**Surface energy and work function calculated for films that contain sulfur**

The following table summarizes the surface energy and work function of 7 films that contain sulfur, as calculated with GPAW with local orbitals at the PBE level.

```
crystal,crystal structure,film,surface energy (J/m²),work function (eV)
TiS2(001),Fd-3m,7.4 Å,0.4,5.7
GaMo4S8(001),F-43m,14.7 Å,0.4,5.2
ReTeS(001),F-43m,15.2 Å,0.6,4.7
CuS(001),Cmcm,5.5 Å,0.7,4.3
Pb2SeS(11-20),R-3m,6.5 Å,0.6,4.1
TiS(11-20),WC type,11.4 Å,1.7,3.7
BaS2(100),Cmmm,10.8 Å,0.9,3.3
```

Crystals with a larger work function tend to have a lower surface energy. This tendency does not hold for CuS(001) and Pb2SeS(11-20). Although CuS(001) has the larger work function of the two (4.3 eV against 4.1 eV), its surface energy, 0.7 J/m², is higher than that of Pb2SeS(11-20), 0.6 J/m². Among the crystals considered, TiS2(001) has the largest work function, at 5.7 eV, while the smallest work function, 3.3 eV, is obtained for BaS2(100).